# Crystals of space group R3m that contain arsenic: band gaps

Below are the band gaps of 15 crystals of space group R3m that contain arsenic. We calculated them with PBE+D3(BJ), using Quantum ESPRESSO. Structural relaxation was done first, with PBE, not with the method used for the values here. Bear in mind that the mean atomic mass is not a computed value. The formula fixes it. Band gaps from PBE+D3(BJ) are usually smaller than measured ones. Not all of these crystals are known to be makeable. Some exist only on paper, and these calculations do not settle the matter.

\begin{tabular}{lrr}
\hline
crystal & mean atomic mass (u) & band gap (eV) \\
\hline
Al4In3As3P4 & 57.22 & 0.772 \\
Al3Ga2Sb2As3 & 68.87 & 0.000 \\
Al4SbAsP2 & 45.82 & 0.415 \\
Al2AsP & 39.96 & 1.409 \\
In4SbAsP2 & 89.74 & 0.000 \\
GaInAsP & 72.61 & 0.153 \\
AlGa6Sb4As3 & 82.65 & 0.000 \\
In2AsP & 83.88 & 0.000 \\
Al5As3P2 & 42.16 & 1.402 \\
Ga2AsP & 61.34 & 0.721 \\
Al2Ga3As3P2 & 54.98 & 0.915 \\
GaIn3Sb2As2 & 100.94 & 0.000 \\
GaInSbAs & 95.31 & 0.000 \\
Al2Ga3As3N2 & 51.59 & 0.000 \\
Al4AsP3 & 34.47 & 1.347 \\
\hline
\end{tabular}

On the whole, a crystal with a higher mean atomic mass has a smaller band gap. This is a tendency, not a law. GaInAsP is an exception. Its mean atomic mass is higher than that of Al2Ga3As3N2 (72.61 u against 51.59 u). Yet its band gap is larger: 0.153 eV against 0.000 eV. The same happens with Al4In3As3P4 and Al4SbAsP2. Of the two, Al4In3As3P4 has the higher mean atomic mass: 57.22 u as against 45.82 u. But the band gap of Al4In3As3P4 is larger than that of Al4SbAsP2, at 0.772 eV as against 0.415 eV. The series Al2AsP 1.409 eV, Ga2AsP 0.721 eV, In2AsP 0.000 eV changes one element at a time, down a single group. The band gap drops steadily along it. Split the table in two. The 10 crystals that contain phosphorus have a mean band gap of 0.713 eV. The others have a mean of 0.000 eV.